## Table of distance to the site's neighbours and change in volume per atom for point defects in crystals that contain aluminium

The following table gives distance to the site's neighbours and change in volume per atom for 16 point defects in crystals that contain aluminium, as calculated by CP2K at the LDA level.

```
crystal,crystal structure,defect,mean distance to neighbours (Å),change in volume (%)
AlGa3P4,P3m1,16.7% Si,2.27,-0.84
AlGa2InSb3P,Pm,"Zn-doped, cell of 32 atoms",2.53,-0.79
Al2GaIn2Sb5,Cm,16.7% Hg,2.75,-0.40
AlGa3Sb4,P3m1,25% Sn,2.62,-0.30
AlIn2SbP2,Imm2,"Sn-doped, cell of 30 atoms",2.65,-0.15
Ga3AlAs4,Pmm2,"Si-doped, cell of 32 atoms",2.39,0.25
MnAl,P4/mmm,25% Ga,2.60,0.27
CaAl2,cubic Laves,"Cd-doped, cell of 48 atoms",2.81,0.41
Al5GaSb2P4,Cm,10% Mg,2.60,0.41
AlP,zinc blende,3.7% Br,2.70,0.57
AlIn2Sb2As,P3m1,"Pb-doped, +2% biaxial strain in the (0001) plane, cell of 24 atoms",2.83,0.77
AlInP2,P-4m2,6.25% Ge,2.48,0.78
Ti4AlN3,P6_3/mmc,16.7% C,2.10,0.81
AlGaPN,P3m1,"Pb-doped, +2% biaxial strain in the (0001) plane, cell of 36 atoms",2.24,1.45
Al3BiSbAs,P3m1,"Pb-doped, cell of 24 atoms",2.81,2.63
Al3BAs2P2,P3m1,"Pb-doped, cell of 32 atoms",2.55,5.01
```

No clear dependence of distance to the site's neighbours on change in volume per atom is apparent in these data. Mean distance to the site's neighbours: 2.68 Å for the 7 crystals that contain antimony, 2.46 Å for the rest.